Below are the band gap, surface energy, work function and density of states near the Fermi level of 11 films that contain tellurium, obtained from PBEsol calculations in VASP 6.6.1.

```
crystal          crystal structure    film  band gap (eV)  surface energy (J/m²)  work function (eV)  DOS within 0.2 eV of the Fermi level (states/eV per atom)
Ag2SnTe3(100)                 Imm2   6.8 Å            0.0                    0.3                 5.0                                                      0.340
GaInTe2(11-20)                R-3m   8.4 Å            0.0                    0.3                 4.6                                                      0.387
NiCuTeSe(11-20)                R3m   7.3 Å            0.0                    0.3                 4.8                                                      0.529
GaIn3Te4(010)                  P-1  13.9 Å            0.0                    0.4                 4.1                                                      0.262
NiTe(11-20)              NiAs type   4.0 Å            0.0                    0.5                 4.3                                                      1.183
VCuTeO(100)                 P4/nmm   5.4 Å            0.0                    0.6                 4.0                                                      0.474
ReTe2(001)                    Pa-3   9.8 Å            0.0                    0.7                 4.6                                                      0.576
MnFeTe2(10-10)               P-3m1   3.5 Å            0.0                    0.8                 4.6                                                      1.054
PdTeSe(11-20)                 P3m1   7.9 Å            0.0                    0.8                 4.7                                                      0.549
ZrTe(010)                     Pnma   7.5 Å            0.0                    1.1                 3.8                                                      0.672
Ti5Te2Se2(110)                C2/m  10.0 Å            0.0                    1.4                 3.6                                                      0.986
```

Crystals with a higher surface energy tend to have a higher density of states near the Fermi level as well. The trend does not hold for PdTeSe(11-20) relative to NiTe(11-20). The surface energy is higher for PdTeSe(11-20) (0.8 J/m²) than for NiTe(11-20) (0.5 J/m²), while the density of states near the Fermi level is lower for PdTeSe(11-20) (0.549 states/eV per atom) than for NiTe(11-20) (1.183 states/eV per atom).